This entry gives Young's modulus and basal-plane thermal expansion coefficient at 300 K for 8 crystals of three elements. The values come from PET-OMAD-S calculations in UPET.

| crystal | Young's modulus (GPa) | basal-plane thermal expansion coefficient at 300 K (×10⁻⁶/K) |
|---|---|---|
| LuTlS2 (R-3m) | 48.9 | 6 |
| K2HgO2 (I4/mmm) | 38.1 | 38 |
| CsYTe2 (R-3m) | 41.8 | 16 |
| KInSe2 (I4/mcm) | 31.4 | 52 |
| BaMg2Bi2 (P-3m1) | 49.4 | 11 |
| CuPtSb2 (P-3m1) | 90.5 | 18 |
| AlIn2N3 (P3m1) | 159.6 | 5 |
| K2PtCl4 (P4/mmm) | 21.5 | 27 |

AlIn2N3 has the highest Young's modulus in the table, 159.6 GPa. K2PtCl4 has the lowest Young's modulus, 21.5 GPa. The Young's modulus mostly runs against the basal-plane thermal expansion coefficient at 300 K. A larger basal-plane thermal expansion coefficient at 300 K tends to mean a lower Young's modulus. Compare CuPtSb2 with LuTlS2. CuPtSb2 has the larger basal-plane thermal expansion coefficient at 300 K (18 ×10⁻⁶/K against 6 ×10⁻⁶/K), but its Young's modulus is higher (90.5 GPa against 48.9 GPa).